### Effective hole mass, minimum direct gap and mean nearest-neighbour distance for a set of crystals that contain tantalum

For 6 crystals that contain tantalum, we calculated the effective hole mass, minimum direct gap and mean nearest-neighbour distance with PBEsol as implemented in VASP 6.6.1.

```
crystal,hole mass (mₑ),minimum direct gap (eV),mean nearest-neighbour distance (Å)
LaHf2TaO8 (I-4),2.192,3.9,2.01
Li2Ta4O11 (R-3c),1.262,3.6,1.97
Lu3Y3Ta2O14 (C2),1.767,3.6,2.08
Ta4Ag2O11 (R-3c),1.918,2.3,2.05
KLiTa2S6 (R3),0.973,0.7,2.43
K4TaGaCl12 (R-3m),2.118,1.4,2.53
```

Of all crystals listed, K4TaGaCl12 has the largest mean nearest-neighbour distance (2.53 Å), while Li2Ta4O11 has the smallest mean nearest-neighbour distance (1.97 Å). Crystals with a larger mean nearest-neighbour distance tend to have a smaller minimum direct gap. The tendency does not hold for LaHf2TaO8 and Li2Ta4O11. Although LaHf2TaO8 has a larger mean nearest-neighbour distance, 2.01 Å compared with 1.97 Å, its minimum direct gap of 3.9 eV is larger than the 3.6 eV of Li2Ta4O11.